### Calculated formation energy, density and lattice parameter a for crystals of space group P-62m that contain silicon

We calculated formation energy, density and lattice parameter a for 9 crystals of space group P-62m that contain silicon with SevenNet-0, using SevenNet, and put the results in the table below. Just to be clear, the mean atomic mass comes from the formula, not from the calculations.

| crystal | formation energy (eV/atom) | density (g/cm³) | mean atomic mass (u) | a (Å) |
|---|---|---|---|---|
| Pt2Si | -0.616 | 15.540 | 139.41 | 6.4634 |
| V10Si3Pb3 | 0.120 | 8.040 | 75.95 | 7.4470 |
| Ni6Si2Ge | -0.454 | 7.717 | 53.44 | 6.4399 |
| Ni6Si2B | -0.491 | 7.534 | 46.57 | 6.1237 |
| Zr3Co3Si2Ge | -0.753 | 7.036 | 64.36 | 6.3311 |
| Zr3Cu4Si2 | -0.529 | 6.876 | 64.89 | 6.3603 |
| V10Si3Sn3 | -0.171 | 6.491 | 59.36 | 7.3865 |
| Ti3Co3Si2Ge | -0.777 | 6.226 | 49.91 | 6.0439 |
| V10Si3Ge3 | -0.431 | 6.141 | 50.72 | 7.1900 |

Roughly speaking, crystals with a larger lattice parameter a tend to have a higher formation energy too. It doesn't hold for Pt2Si compared with Ni6Si2B. Its lattice parameter a is larger (6.4634 Å against 6.1237 Å), yet its formation energy, at -0.616 eV/atom, is lower than that of Ni6Si2B, at -0.491 eV/atom. Lattice parameter a increases step by step as one element moves down its group: V10Si3Ge3 7.1900 Å, V10Si3Sn3 7.3865 Å, V10Si3Pb3 7.4470 Å.